This memo reports shear modulus, mean nearest-neighbour distance, minimum optical phonon frequency and Poisson's ratio for 8 crystals that contain zirconium. All values come from PET-OMAD-S+D3(BJ) calculations in UPET.

```
crystal                shear modulus (GPa)  mean nearest-neighbour distance (Å)  min. optical phonon at Γ (cm⁻¹)  Poisson's ratio
ZrSi7C8 (Pm)                           121                                 1.88                              109             0.25
ZrSi5C6 (P31m)                         121                                 1.89                              182             0.25
Zr2SiN4 (I-42d)                         80                                 1.83                              130             0.31
ZrTiN2Cl2 (P2/m)                        27                                 2.20                               98             0.32
Zr3Si3N8 (C2)                           68                                 1.80                              115             0.33
ZrRhAs (half-Heusler)                   65                                 2.59                              198             0.34
ZrSiC2 (R3m)                            55                                 1.96                              138             0.35
Zr3Si3N8 (P-6)                          18                                 1.82                             -257             0.39
```

Crystals with a higher shear modulus mostly have a lower Poisson's ratio. One exception is ZrRhAs compared with ZrTiN2Cl2. Its shear modulus is higher (65 GPa against 27 GPa), while its Poisson's ratio is higher (0.34 against 0.32). The mean shear modulus is 99 GPa over the 3 crystals that contain carbon and 52 GPa over the others. Negative numbers in the frequency column mark imaginary phonon modes, and an imaginary mode indicates that this form of the structure is not stable.